**Maximum zone-centre phonon frequency without LO shift, minimum optical phonon frequency and density in crystals that contain platinum**

This table covers 21 crystals that contain platinum. Its columns give the maximum zone-centre phonon frequency without LO shift, minimum optical phonon frequency and density. The numbers come from EAM calculations run in LAMMPS.

| crystal | max. phonon at Γ, no LO shift (cm⁻¹) | min. optical phonon at Γ (cm⁻¹) | density (g/cm³) |
|---|---|---|---|
| Fe2Co3Pt (P-3m1) | 296.8 | 122 | 11.72 |
| CoCuPt2 (P2/m) | 247.8 | 72 | 16.55 |
| FePt3 (Cu3Au type) | 202.5 | 105 | 19.12 |
| CoNi4PdPt2 (Pmmm) | 273.3 | 89 | 13.47 |
| Co4PdPt (R-3m) | 271.9 | -92 | 11.34 |
| FeNi2Pd2Pt (C2) | 262.0 | 84 | 12.44 |
| CoNi2Cu6Pt3 (Pmm2) | 285.6 | 45 | 13.50 |
| AgPtMo6 (Pm-3) | 332.0 | 100 | 11.20 |
| Fe3Ni2Pt (Cmmm) | 285.2 | 124 | 11.51 |
| Co7Pd6Pt (P4/mmm) | 257.6 | 36 | 11.26 |
| CoPt (P4/mmm) | 244.6 | 171 | 16.37 |
| PtMo (P4/mmm) | 174.8 | 101 | 15.30 |
| FeCo5Pt6 (Cmmm) | 243.5 | 53 | 16.36 |
| Ni6PdPt (Pmm2) | 285.5 | 94 | 11.58 |
| TiNi2Pt (Heusler) | 287.0 | 155 | 11.37 |
| Al6CuPt (P4/mmm) | 308.6 | 109 | 5.73 |
| NiPdPt2 (Pmmm) | 217.9 | 72 | 16.68 |
| AlCuPt6 (P4/mmm) | 277.4 | 75 | 18.10 |
| Fe2CoCu3Pt2 (Pmm2) | 273.9 | 93 | 12.98 |
| Fe9Pd2Pt (Cmmm) | 253.8 | 59 | 10.14 |
| Al2NiCuPt (P3m1) | 307.0 | 37 | 8.42 |

Sorting the crystals by maximum zone-centre phonon frequency without LO shift does not sort them by minimum optical phonon frequency. No clear link between the two appears here. A similar maximum zone-centre phonon frequency without LO shift does not mean a similar minimum optical phonon frequency. Co4PdPt has 271.9 cm⁻¹ and Fe2CoCu3Pt2 has 273.9 cm⁻¹. Yet their minimum optical phonon frequency values are -92 cm⁻¹ and 93 cm⁻¹. The table contains 7 crystals that contain palladium. For these, the mean minimum optical phonon frequency comes to 49 cm⁻¹. For all others it comes to 97 cm⁻¹. The minimum optical phonon frequency is highest for CoPt. Its value is 171 cm⁻¹. The minimum optical phonon frequency is lowest for Co4PdPt. Its value is -92 cm⁻¹.

A phonon frequency can come out imaginary. In this table such a frequency is shown with a minus sign. So a negative entry means that this form of the structure is not stable. One caution applies here. Some of these crystals exist only on paper. Calculations of this kind do not tell us whether all of them can be made.